A survey of minimum optical phonon frequency and lattice parameter a in crystals of space group P-43m

What follows is a table of 7 crystals of space group P-43m, each given with its minimum optical phonon frequency and lattice parameter a. None of these figures was measured: they come from calculations with r2SCAN+D3(BJ)-ATM, carried out in the unnamed code.

```
crystal	min. optical phonon at Γ (cm⁻¹)	a (Å)
In4SbP3	56.3	6.05
Mg3ZnTe4	56.5	6.35
AlIn3P4	69.1	5.77
Zn3CdS4	70.5	5.49
TaCu3S4	85.4	5.45
VCu3S4	92.9	5.34
Zn3BeS4	96.7	5.24
```

The spread in minimum optical phonon frequency is bounded by In4SbP3, at 56.3 cm⁻¹, and Zn3BeS4, at 96.7 cm⁻¹. Broadly speaking, minimum optical phonon frequency and lattice parameter a move in opposite directions in this table. The trend fails for Mg3ZnTe4 against In4SbP3: Mg3ZnTe4 leads in minimum optical phonon frequency (56.5 cm⁻¹ against 56.3 cm⁻¹), but its lattice parameter a is larger (6.35 Å against 6.05 Å). Those 4 crystals that contain sulfur average 86.4 cm⁻¹ in minimum optical phonon frequency, while the remaining ones average 60.6 cm⁻¹.